Computed entropy at 298 K, elastic constant C44 and volume per atom for crystals that contain aluminium

The entropy at 298 K, elastic constant C44 and volume per atom of 7 crystals that contain aluminium fill the table below. None of these numbers is measured. UPET computes them all with PET-OMAD-S.

\begin{tabular}{lrrrr}
\hline
crystal & structure & entropy at 298 K (J/(K·mol of atoms)) & C44 (GPa) & volume per atom (Å³) \\
\hline
ZnAlInSe4 & I-4 & 37 & 27.6 & 24.84 \\
GaAl3As4 & I-42m & 30 & 48.2 & 22.87 \\
Al2GaInP4 & P-42m & 26 & 49.7 & 21.51 \\
Al4AsP3 & P3m1 & 24 & 32.7 & 21.05 \\
LuAl3 & Cu3Au type & 30 & 60.0 & 17.94 \\
HfAl3 & Cu3Au type & 29 & 59.3 & 16.69 \\
ZrAlCu2 & Heusler & 34 & 51.7 & 14.68 \\
\hline
\end{tabular}

Crystals with a higher elastic constant C44 mostly have a smaller volume per atom. The trend does not hold for LuAl3 and ZrAlCu2. The elastic constant C44 of LuAl3 (60.0 GPa) exceeds that of ZrAlCu2 (51.7 GPa), while the volume per atom of LuAl3 (17.94 Å³) is larger than the 14.68 Å³ of ZrAlCu2. The elastic constant C44 ranges from 27.6 GPa for ZnAlInSe4 up to 60.0 GPa for LuAl3.